**A table of crystals that contain tin with their mean nearest-neighbour distance, formation energy and effective electron mass**

The values in the table were not taken from experiment but calculated with PBEsol in VASP 6.6.1: they gave the mean nearest-neighbour distance, formation energy and effective electron mass of 7 crystals that contain tin.

```
crystal             mean nearest-neighbour distance (Å)  formation energy (eV/atom)  electron mass (mₑ)
Cs4SnTe2S2 (Cmm2)                                  3.04                      −0.895               0.528
PtSnS (P2_13)                                      2.49                      −0.641               1.766
ZrSnSe2S2 (C2)                                     2.45                      −0.650               0.683
NbSn2BiO6 (Pmm2)                                   2.06                      −1.684               0.660
Lu2Sn2O7 (C2/m)                                    1.99                      −2.589               0.382
Ca2SiGeSn2O10 (C2)                                 1.84                      −2.405               0.377
HfSiGeSnO8 (C2)                                    1.73                      −2.305               0.736
```

When the crystals were compared by formation energy and by mean nearest-neighbour distance, a higher formation energy was mostly matched by a larger mean nearest-neighbour distance. One exception was HfSiGeSnO8. Its formation energy of −2.305 eV/atom was higher than the −2.589 eV/atom of Lu2Sn2O7, but its mean nearest-neighbour distance of 1.73 Å was smaller than the 1.99 Å of Lu2Sn2O7. Of all entries, PtSnS had the highest formation energy (−0.641 eV/atom) and Lu2Sn2O7 the lowest formation energy (−2.589 eV/atom).